Calculations with PBE in VASP gave the density of states near the Fermi level and formation energy shown below for 6 crystals of space group R-3m.

```
crystal    DOS within 0.2 eV of the Fermi level (states/eV per atom)  formation energy (eV/atom)
Mo3Sb2                                                         0.766                       0.128
Ca2Mg3Si                                                       0.669                      -0.148
CrW4                                                           0.547                       0.058
Au3Pd3Sn2                                                      0.408                      -0.247
TiNb4C2N3                                                      0.401                      -0.927
Zr2Hf3N5                                                       0.335                      -1.765
```

The formation energy is highest for Mo3Sb2, at 0.128 eV/atom, and lowest for Zr2Hf3N5, at -1.765 eV/atom. The formation energy and the density of states near the Fermi level tend to rise together. Where the formation energy is higher, the density of states near the Fermi level is mostly higher. One exception is CrW4 against Ca2Mg3Si: CrW4 has the higher formation energy (0.058 eV/atom against -0.148 eV/atom), yet its density of states near the Fermi level is lower (0.547 states/eV per atom against 0.669 states/eV per atom).